# Computed mean nearest-neighbour distance, density and maximum zone-centre phonon frequency without LO shift of selected crystals that contain copper

The mean nearest-neighbour distance, density and maximum zone-centre phonon frequency without LO shift of 14 crystals that contain copper were obtained from PBE+D3 calculations performed with CP2K and are collected in the table. The mean atomic mass was determined from the formula of each crystal, not from the calculations.

```
crystal             mean nearest-neighbour distance (Å)  density (g/cm³)  max. phonon at Γ, no LO shift (cm⁻¹)  mean atomic mass (u)
Cu4HN (P-43m)                                     1.665             6.87                                  1345                 44.87
Li7Cu2N3 (R-3m)                                   1.972             2.82                                   835                 18.14
Cu2O (Pn-3m)                                      1.862             5.98                                   628                 47.70
Al2CuAgS4 (I-4)                                   2.295             3.77                                   454                 44.20
CuBiO2 (P3m1)                                     2.125             7.45                                   384                 76.13
AlInCu2Te4 (I-4)                                  2.622             5.59                                   300                 97.41
BaCu2S2 (I4/mmm)                                  2.570             5.73                                   290                 65.71
InCuTe2 (I-42d)                                   2.649             5.91                                   200                108.39
Cu2SnPbTe4 (I-4)                                  2.690             6.02                                   190                120.43
La2Cu2Ag (P4/mbm)                                 2.820             7.33                                   186                102.56
KCuAgI3 (Pmm2)                                    2.886             4.78                                   147                 98.54
Cs2InCuBr6 (Fm-3m)                                2.922             4.73                                   146                 92.36
RbCuTe (P4/nmm)                                   3.010             5.22                                   131                 92.20
CuAgHgI4 (P222)                                   2.697             5.87                                   129                125.66
```

A tendency is observed for the maximum zone-centre phonon frequency without LO shift to be lower where the mean nearest-neighbour distance is larger. Not every pair fits. For KCuAgI3 the mean nearest-neighbour distance is 2.886 Å and the maximum zone-centre phonon frequency without LO shift is 147 cm⁻¹. For CuAgHgI4 they are 2.697 Å and 129 cm⁻¹. The maximum zone-centre phonon frequency without LO shift of KCuAgI3 is higher, although its mean nearest-neighbour distance is larger. The maximum zone-centre phonon frequency without LO shift ranges from 129 cm⁻¹ for CuAgHgI4 to 1345 cm⁻¹ for Cu4HN.